This page collects calculated values of mean nearest-neighbour distance and minimum direct gap for 8 films that contain nitrogen. All calculations were carried out in VASP 6.6.1 with PBE.

```
crystal	crystal structure	film	mean nearest-neighbour distance (Å)	minimum direct gap (eV)
Al2GaB3P3N3(10-10)	P31m	9.6 Å	1.72	1.6
ScAlN2(11-20)	R3m	11.5 Å	1.93	1.9
AlIn2N3(100)	–	10 Å, In at the surface	1.98	0.8
Sc3In2N5(110)	I4/mmm	6.9 Å	2.23	0.7
Sc3Al2GaN6(11-20)	–	9 Å, Ga at the surface	2.04	1.1
GaN(10-10)	wurtzite	5.6 Å	1.86	1.9
Al3Ga2N5(11-20)	–	8 Å, Ga at the surface	1.87	2.3
AlN(11-20)	wurtzite	9.4 Å	1.85	3.0
```

The largest mean nearest-neighbour distance in the table belongs to Sc3In2N5(110) (2.23 Å), and the smallest to Al2GaB3P3N3(10-10) (1.72 Å). There is a general tendency for the minimum direct gap to decrease as the mean nearest-neighbour distance increases, with some departures from it. One departure concerns Al3Ga2N5(11-20) and Al2GaB3P3N3(10-10). The mean nearest-neighbour distance is 1.87 Å for Al3Ga2N5(11-20) and 1.72 Å for Al2GaB3P3N3(10-10), while the minimum direct gap is 2.3 eV and 1.6 eV respectively, so the minimum direct gap of Al3Ga2N5(11-20) is larger despite the larger mean nearest-neighbour distance.